Crystals of three elements compared by Young's modulus, volume per atom and elastic constant C13

VASP 6.6.1 calculations with PBEsol gave the Young's modulus, volume per atom and elastic constant C13 of the 7 crystals of three elements in the table. Mean atomic masses come from the chemical formulas, not from the calculations.

```
crystal  structure  Young's modulus (GPa)  volume per atom (Å³)  C13 (GPa)  mean atomic mass (u)
K3IBr2       P-6m2                  17.04                 37.89          9                    67
Ba2PCl        R-3m                  43.52                 33.92         21                    85
Mg5HgO6      P-6m2                  64.85                 12.38         78                    35
AuIrTe2       R-3m                  67.89                 26.74         67                   161
Pb2TeS        R-3m                  73.51                 29.32         40                   144
Ga4SbN3     P6_3mc                 125.47                 14.87         79                    55
Y2Sc3N5     I4/mmm                 339.24                 12.53         92                    38
```

The Young's modulus ranges from 17.04 GPa for K3IBr2 to 339.24 GPa for Y2Sc3N5. In this table, a higher Young's modulus usually comes with a higher elastic constant C13. Not every pair fits. Although the Young's modulus of Pb2TeS is higher than that of Mg5HgO6 (73.51 GPa, 64.85 GPa), its elastic constant C13, 40 GPa, is lower than the 78 GPa of Mg5HgO6.